The table below lists the minimum direct gaps of 15 crystals of three elements, which I calculated with RPBE+D3 in PySCF. I took the geometries from a prior relaxation with PBEsol. The column with the mean atomic mass is determined by the formula of each crystal rather than by the calculations.

| crystal | structure | mean atomic mass (u) | minimum direct gap (eV) |
|---|---|---|---|
| In2AsP | P-4m2 | 83.9 | 0.217 |
| In4AsP3 | Cm | 78.4 | 0.428 |
| InAlSb2 | R3m | 96.3 | 0.528 |
| InAlSb2 | F-43m | 96.3 | 0.582 |
| InAlSb2 | P-4m2 | 96.3 | 0.626 |
| InAlN2 | P3m1 | 42.5 | 1.093 |
| Ga2AsP | P-4m2 | 61.3 | 1.170 |
| Ga2CS | R3m | 45.9 | 1.394 |
| Sr3NCl3 | Pm-3m | 54.7 | 1.481 |
| Al2AsP | P-4m2 | 40.0 | 1.626 |
| Al4AsP3 | Cm | 34.5 | 1.850 |
| Sr3SbCl3 | Pm-3m | 70.1 | 1.891 |
| Sr3AsCl3 | Pm-3m | 63.4 | 1.946 |
| Sr3PCl3 | Pm-3m | 57.2 | 2.024 |
| AlBN2 | P-4m2 | 16.5 | 3.126 |

I obtain the largest minimum direct gap for AlBN2, with 3.126 eV, and the smallest for In2AsP, with 0.217 eV. The mean atomic mass and the minimum direct gap mostly move in opposite directions in this table: a higher mean atomic mass usually goes with a smaller minimum direct gap. For Sr3SbCl3 and InAlN2, the trend is reversed: Sr3SbCl3 has the higher mean atomic mass of the two (70.1 u and 42.5 u), but the minimum direct gap of Sr3SbCl3 (1.891 eV) is larger than that of InAlN2 (1.093 eV).